## Germanium-doped crystals and their calculated gap between filled and empty levels and maximum atomic spin moment

The table below lists the gap between filled and empty levels and maximum atomic spin moment of 12 germanium-doped crystals, all of which were calculated with PBE in Quantum ESPRESSO.

<table>
<tr><th>crystal</th><th>crystal structure</th><th>defect</th><th>gap between filled and empty levels (eV)</th><th>max. spin moment of an atom (μB)</th></tr>
<tr><td>ScAlN2</td><td>P3m1</td><td>Ge-doped, cell of 36 atoms</td><td>0.41</td><td>0.2</td></tr>
<tr><td>Al3BiO6</td><td>R3</td><td>Ge-doped, cell of 40 atoms</td><td>0.30</td><td>0.2</td></tr>
<tr><td>AlGaO3</td><td>R3</td><td>Ge-doped, cell of 40 atoms</td><td>0.00</td><td>0.2</td></tr>
<tr><td>Na3BN2</td><td>P2_1/c</td><td>Ge-doped, cell of 24 atoms</td><td>0.00</td><td>0.2</td></tr>
<tr><td>AlGaB4N6</td><td>P3m1</td><td>Ge-doped, cell of 48 atoms</td><td>0.56</td><td>0.2</td></tr>
<tr><td>Hf3Si3N8</td><td>R3</td><td>Ge-doped, cell of 28 atoms</td><td>0.17</td><td>0.1</td></tr>
<tr><td>Sc2AlGaO6</td><td>R3</td><td>Ge-doped, cell of 40 atoms</td><td>0.11</td><td>0.2</td></tr>
<tr><td>GaIn3Se2S2</td><td>Pm</td><td>Ge-doped, cell of 32 atoms</td><td>0.04</td><td>0.1</td></tr>
<tr><td>ScAlCl6</td><td>R-3</td><td>Ge-doped, cell of 32 atoms</td><td>0.00</td><td>0.2</td></tr>
<tr><td>GaAlN2</td><td>P-4m2</td><td>Ge-doped, cell of 32 atoms</td><td>0.00</td><td>0.2</td></tr>
<tr><td>La2AlGaO6</td><td>R-3</td><td>Ge-doped, cell of 40 atoms</td><td>0.12</td><td>0.2</td></tr>
<tr><td>GaPO4</td><td>I-4</td><td>Ge-doped, cell of 30 atoms</td><td>0.00</td><td>0.2</td></tr>
</table>

Comparing the gap between filled and empty levels with the maximum atomic spin moment, we find no consistent pattern in these data.